### Results for crystals that contain magnesium: band gaps

Here we turn to 15 crystals that contain magnesium. Their band gaps, as listed in the table, come from calculations with PBEsol performed in FLEUR MaX-R8.1. Relaxation of the crystal structures had been carried out with r2SCAN before the present calculations. The column for mean atomic mass stands apart from the others, being derived from the formula rather than calculated.

```
crystal              band gap (eV)  mean atomic mass (u)
MgO2 (Pa-3)                  3.913                 18.77
MgSiO3 (Cmcm)                5.044                 20.08
MgO (wurtzite)               3.446                 20.15
K3Mg2CdF9 (P-3m1)            5.362                 29.95
MgZnO2 (Pmc2_1)              2.051                 30.42
Mg2ZnCdO4 (P3m1)             0.794                 36.30
Mg2GaAgS4 (I-42m)            1.991                 44.31
MgSe (NiAs type)             2.313                 51.64
CsMgCl3 (P6_3/mmc)           5.141                 52.71
Mg2GaCuSe4 (I-42m)           0.939                 62.22
MgPd (CsCl type)             0.000                 65.36
Mg2Cu2SnSb (Pmn2_1)          0.000                 69.36
Mg4Te3Se (Pm-3m)             0.405                 69.87
MgGeSb2 (R-3m)               0.000                 85.11
Mg2TlCd (F-43m)              0.000                 91.35
```

Despite an almost equal mean atomic mass, 29.95 u for K3Mg2CdF9 and 30.42 u for MgZnO2, the two crystals show a distinctly different band gap: 5.362 eV and 2.051 eV, respectively. The table shows a general tendency for the band gap to decrease with increasing mean atomic mass, even if individual crystals depart from it. Counter to this trend, the mean atomic mass of CsMgCl3 (52.71 u) is higher than that of MgZnO2 (30.42 u), and yet the band gap of CsMgCl3 (5.141 eV) is larger than that of MgZnO2 (2.051 eV). In general, the band gaps from PBEsol come out smaller than measured values.